## Table of mean nearest-neighbour distance and density for crystals of space group Imm2

I ran Tersoff calculations in LAMMPS for 10 crystals of space group Imm2. The table gives their mean nearest-neighbour distance and density. The mean atomic mass is not a result of the calculations. It follows from the formula.

```
crystal,mean nearest-neighbour distance (Å),density (g/cm³),mean atomic mass (u)
Si5Ge,2.3592,2.89,36
Si7Ge3,2.3700,3.31,41
Si9Ge,2.3557,2.66,33
Si3C,1.9063,2.75,24
SiC3,1.6231,3.16,16
Si2C,1.9559,2.99,23
Si3Ge,2.3626,3.16,39
SiGe9,2.4297,5.07,68
Si3Ge2,2.3826,3.63,46
Si2Ge,2.3682,3.42,43
```

SiGe9 has the largest mean nearest-neighbour distance in the table, at 2.4297 Å. SiC3 has the smallest, at 1.6231 Å. Crystals with a larger mean nearest-neighbour distance mostly have a higher mean atomic mass as well. It is a tendency, not a strict rule. Compare Si7Ge3 with Si2Ge. Si7Ge3 has the larger mean nearest-neighbour distance of the two, 2.3700 Å against 2.3682 Å. Its mean atomic mass is still lower, 41 u against 43 u.